Calculations with PBEsol in the unnamed plane-wave code give the band gap and mean nearest-neighbour distance of 13 crystals that contain sodium, collected in the table below. No calculation was needed for the mean atomic mass, which the formula determines.

```
crystal        structure  band gap (eV)  mean nearest-neighbour distance (Å)  mean atomic mass (u)
NaBi2        cubic Laves          0.000                                3.477                 147.0
Na2AuPdPb2          F222          0.000                                2.920                 127.3
NaFe4Sb12           Im-3          0.000                                2.573                 100.4
NaHgAs            P4/nmm          0.000                                2.873                  99.5
KNaTa2Se6         P4/mmm          0.000                                2.723                  89.8
NaIn2             P6/mmm          0.000                                3.081                  84.2
Na3Bi           P6_3/mmc          0.000                                3.165                  69.5
Na2LiTaSe3S           Cm          2.707                                2.478                  62.9
NaInS2              R-3m          1.792                                2.694                  50.5
NaMgGe            P4/nmm          0.000                                2.892                  40.0
NaRuO2              R-3m          0.000                                2.141                  39.0
NaLiS2              P3m1          1.086                                2.445                  23.5
NaH3SeO5              Cc          3.811                                1.384                  18.5
```

NaBi2 tops the list for mean nearest-neighbour distance with 3.477 Å, while NaH3SeO5 comes last with 1.384 Å. By and large, the larger the mean nearest-neighbour distance, the higher the mean atomic mass. Not every pair fits. With a mean nearest-neighbour distance of 3.165 Å, Na3Bi is ahead of NaFe4Sb12 at 2.573 Å, but its mean atomic mass of 69.5 u is lower than the 100.4 u of NaFe4Sb12. NaHgAs and NaMgGe have nearly the same mean nearest-neighbour distance, 2.873 Å and 2.892 Å, but clearly different mean atomic masses: 99.5 u and 40.0 u.